The table lists the substitution energy, change in volume per atom and distance to the site's neighbours of 6 point defects in crystals that contain arsenic, as calculated with SevenNet-l3i5+D3(BJ) in SevenNet.

```
crystal      crystal structure                      defect  substitution energy (eV)  change in volume (%)  mean distance to neighbours (Å)
GaAs               zinc blende  Te-doped, cell of 54 atoms                      1.94                   1.2                           2.7001
AlAs               zinc blende  Mg-doped, cell of 32 atoms                     -0.17                   0.9                           2.5628
Zn2CuAs2O8                 P-1  Sn-doped, cell of 26 atoms                      0.99                   0.8                           1.9898
Al4In3As4P3                R3m  Si-doped, cell of 56 atoms                      1.51                   0.4                           2.5119
Ga4As2PN                   I-4   C-doped, cell of 32 atoms                      0.93                   0.1                           1.9896
GaInAsP                    R3m  Si-doped, cell of 32 atoms                      1.17                   0.0                           2.4246
```

Of all entries, the change in volume per atom is largest for Te-doped GaAs (1.2 %) and smallest for Si-doped GaInAsP (0.0 %). The distance to the site's neighbours is mostly larger where the change in volume per atom is larger.

This tendency is not followed by Sn-doped Zn2CuAs2O8 and Si-doped Al4In3As4P3. Although Sn-doped Zn2CuAs2O8 has the larger change in volume per atom (0.8 % against 0.4 %), its distance to the site's neighbours is smaller (1.9898 Å against 2.5119 Å). The 3 crystals that contain phosphorus have a mean change in volume per atom of 0.2 %, the others one of 1.0 %. Only neutral defects are considered, and the energies are stated for exchange of atoms with the pure elements.